For this part of the report we calculated the density of states near the Fermi level and Fermi velocity of 8 crystals of two elements using SCAN in GPAW, and the results are collected in the table. The structures we used were relaxed beforehand with a different method, PBEsol. The mean atomic mass in the table is not a calculated result, since it follows directly from the formula.

```
crystal,structure,DOS within 0.2 eV of the Fermi level (states/eV per atom),mean Fermi velocity (×10⁵ m/s),mean atomic mass (u)
CoSi,rock salt,0.63,5.11,43.5
VPt2,Immm,0.63,5.06,147.0
LaSe,rock salt,0.56,7.34,108.9
YAu,CsCl type,0.50,7.35,142.9
Si2Sn,I4/mmm,0.43,13.17,58.3
Al2Pt,antifluorite,0.37,10.51,83.0
CoSi2,fluorite,0.32,7.88,38.4
AuSn,NiAs type,0.30,11.61,157.8
```

In general, the Fermi velocity goes down as the density of states near the Fermi level goes up, although not in every case. Si2Sn and CoSi2 depart from this pattern. The density of states near the Fermi level is higher for Si2Sn (0.43 states/eV per atom) than for CoSi2 (0.32 states/eV per atom), yet the Fermi velocity of Si2Sn, at 13.17 ×10⁵ m/s, is higher than the 7.88 ×10⁵ m/s found for CoSi2.